Calculated Fermi velocity and density of states near the Fermi level of elemental crystals

All values of Fermi velocity and density of states near the Fermi level in the table refer to 7 elemental crystals and were computed with FLEUR at the WC level. All calculations were carried out on structures that had been relaxed beforehand using PBEsol.

<table>
<tr><th>crystal</th><th>structure</th><th>mean Fermi velocity (×10⁵ m/s)</th><th>DOS within 0.2 eV of the Fermi level (states/eV per atom)</th></tr>
<tr><td>Au</td><td>I4/mmm</td><td>13.44</td><td>0.284</td></tr>
<tr><td>Al</td><td>P6_3/mmc</td><td>13.00</td><td>0.401</td></tr>
<tr><td>Pb</td><td>fcc</td><td>14.28</td><td>0.491</td></tr>
<tr><td>Tl</td><td>fcc</td><td>11.03</td><td>0.568</td></tr>
<tr><td>Co</td><td>P6_3/mmc</td><td>3.22</td><td>0.901</td></tr>
<tr><td>Ti</td><td>fcc</td><td>3.58</td><td>1.644</td></tr>
<tr><td>Ba</td><td>fcc</td><td>2.77</td><td>1.664</td></tr>
</table>

Of all entries, Pb shows the highest Fermi velocity, 14.28 ×10⁵ m/s, and Ba the lowest, 2.77 ×10⁵ m/s. In general, a higher Fermi velocity goes along with a lower density of states near the Fermi level in this set. Not all pairs follow the trend. For Pb, the Fermi velocity is higher than for Au (14.28 ×10⁵ m/s against 13.44 ×10⁵ m/s), while the density of states near the Fermi level of Pb (0.491 states/eV per atom) is higher than that of Au (0.284 states/eV per atom).